**Computed Debye temperature, elastic constant C44, elastic constant C13 and elastic constant C33 for a set of crystals that contain aluminium**

This section collects the Debye temperature, elastic constant C44, elastic constant C13 and elastic constant C33 of 9 crystals that contain aluminium. Every value was obtained from vdW-DF-C09 calculations carried out in SIESTA.

```
crystal         elastic Debye temperature (K)  C44 (GPa)  C13 (GPa)  C33 (GPa)
AlGaSe5 (I-4)                           255.4       20.2       14.3       99.7
GaAlSb2 (R3m)                           265.2       25.8       27.7      102.9
AlPSe4 (I-4)                            227.9       30.1       28.1       42.0
AlP (wurtzite)                          518.2       34.2       41.6      170.8
GaAlAs2 (R3m)                           349.4       34.9       35.2      138.7
Al2PN (R3m)                             605.5       49.4       64.4      265.5
ScAlBi2O6 (R3)                          390.4       58.0      108.8      163.9
ScAlIn2O6 (R3)                          531.2       71.7      111.2      234.3
Al2Ru (I4/mmm)                          617.2      172.8      115.9      288.4
```

The two ends of the range in Debye temperature are marked by Al2Ru, with 617.2 K, and by AlPSe4, with 227.9 K. Ordering the crystals by their elastic constant C33 gives exactly the same sequence as ordering them by their Debye temperature. Averaged over the 3 crystals that contain gallium, the Debye temperature is 290.0 K, compared with 481.7 K for the others.